VASP calculations with HSEsol supplied the band gaps of the 7 crystals that contain silicon tabulated below. Structural relaxation preceded these calculations and was done with r2SCAN. The column of mean atomic masses is taken from the formulas and not from the calculations.

| crystal | mean atomic mass (u) | band gap (eV) |
|---|---|---|
| SiSn (zinc blende) | 73.4 | 1.04 |
| Si4Ge5Sn (I-4) | 59.4 | 1.04 |
| Si7Pb (Pm) | 50.5 | 0.00 |
| Al2SiGeO7 (Cm) | 24.2 | 5.58 |
| RuSi (P2_13) | 64.6 | 0.74 |
| Cu2HgSiTe4 (I-42m) | 108.3 | 0.73 |
| Si5Sn (P3m1) | 43.2 | 0.53 |

Between Si7Pb, at 0.00 eV, and Al2SiGeO7, at 5.58 eV, lie all other band gaps of the table. In this set, the mean atomic mass does not follow the band gap in any recognizable way. Similar band gap does not imply similar mean atomic mass: RuSi (0.74 eV, 64.6 u) and Cu2HgSiTe4 (0.73 eV, 108.3 u) show this.